## Computed effective hole mass and band gap, crystals of four elements

This page collects effective hole mass and band gap for 9 crystals of four elements. All values come from optB86b-vdW calculations in VASP. The crystal structures used here are relaxed beforehand with r2SCAN.

\begin{tabular}{lrrr}
\hline
crystal & structure & hole mass (mₑ) & band gap (eV) \\
\hline
SrCaHf2O6 & I-42m & 1.029 & 4.26 \\
CsRbPb2Br6 & Pmn2\_1 & 1.532 & 2.80 \\
Si2GeSnO8 & Cmm2 & 1.395 & 2.60 \\
ScZnInO4 & R3m & 1.965 & 1.82 \\
HfSi2GeO8 & Pmmm & 1.709 & 1.79 \\
Mg2GaAgSe4 & Pmn2\_1 & 0.489 & 1.49 \\
Ti2Pt2SiGe & R3m & 0.708 & 0.90 \\
AlIn2As2P & Imm2 & 0.109 & 0.50 \\
CsSnI2Br & P4/mmm & 0.045 & 0.37 \\
\hline
\end{tabular}

Of all crystals in the table, ScZnInO4 has the largest effective hole mass (1.965 mₑ) and CsSnI2Br the smallest (0.045 mₑ). Most crystals that have a larger band gap also show a larger effective hole mass. One departure is seen for SrCaHf2O6, whose band gap of 4.26 eV is larger than the 1.82 eV of ScZnInO4, while its effective hole mass of 1.029 mₑ is smaller than the 1.965 mₑ of ScZnInO4. For the 4 crystals that contain oxygen, the mean effective hole mass is 1.524 mₑ. For all others it is 0.577 mₑ.